Films with (001) faces: density of states near the Fermi level and work function

For 9 films with (001) faces, density of states near the Fermi level and work function were calculated with PBE using VASP and are tabulated below.

| crystal | crystal structure | film | DOS within 0.2 eV of the Fermi level (states/eV per atom) | work function (eV) |
|---|---|---|---|---|
| Al2Cu3(001) | C2/m | 8.6 Å | 0.33 | 4.300 |
| SnP(001) | rock salt | 16.8 Å | 0.49 | 4.332 |
| BaSn(001) | Cmcm | 11.8 Å | 0.68 | 2.948 |
| MnCrAlSb(001) | P2_1 | 9.9 Å | 0.78 | 4.167 |
| Ti3Al2Cu(001) | P2/m | 13.6 Å | 0.93 | 4.411 |
| Fe2CuAuBi2(001) | P-4m2 | 22.7 Å | 0.98 | 3.869 |
| Nb(001) | bcc | 13.2 Å | 1.10 | 3.580 |
| RhRu3(001) | Cmcm | 4.3 Å | 1.51 | 5.021 |
| AlCo2Bi(001) | P2_1 | 5.0 Å | 1.93 | 4.054 |

No clear link between work function and density of states near the Fermi level appears in these data.